Calculated with PBEsol in GPAW, the shear modulus, band gap and Debye temperature of 12 crystals of space group Pmm2 are collected in the table below. Mean atomic mass in the table comes from the chemical formula, not from the calculations.

| crystal | shear modulus (GPa) | band gap (eV) | elastic Debye temperature (K) | mean atomic mass (u) |
|---|---|---|---|---|
| Si3SnC4 | 150.33 | 0.8 | 839.43 | 31.38 |
| B4SbAsP2 | 127.17 | 0.6 | 718.94 | 37.73 |
| Si11Ge | 60.44 | 0.4 | 582.94 | 31.80 |
| SrTi2PbO6 | 74.65 | 2.0 | 481.85 | 48.65 |
| SiGe | 55.55 | 0.3 | 447.67 | 50.36 |
| MgGeCS | 41.36 | 0.4 | 447.52 | 35.25 |
| BaZr2SnO6 | 64.34 | 2.7 | 441.59 | 53.45 |
| Al8As7P | 40.10 | 1.3 | 394.47 | 48.21 |
| Al6Sb3As2P | 34.25 | 0.4 | 335.95 | 59.00 |
| Al3GaSbAs3 | 36.45 | 0.8 | 335.32 | 62.15 |
| Ga4SbAs3 | 37.27 | 0.0 | 301.70 | 78.18 |
| NaYSO | 6.83 | 1.9 | 181.28 | 39.99 |

The highest shear modulus in the table belongs to Si3SnC4 (150.33 GPa), the lowest to NaYSO (6.83 GPa). Shear modulus and Debye temperature tend to rise together here, with some exceptions. Compare BaZr2SnO6 with SiGe. The shear modulus of BaZr2SnO6 is higher (64.34 GPa against 55.55 GPa), yet its Debye temperature (441.59 K) is lower than that of SiGe (447.67 K). Splitting the table, the 3 crystals that contain silicon average 88.77 GPa in shear modulus, while the remaining ones average 51.38 GPa.

With PBEsol, calculated band gaps tend to come out smaller than measured values.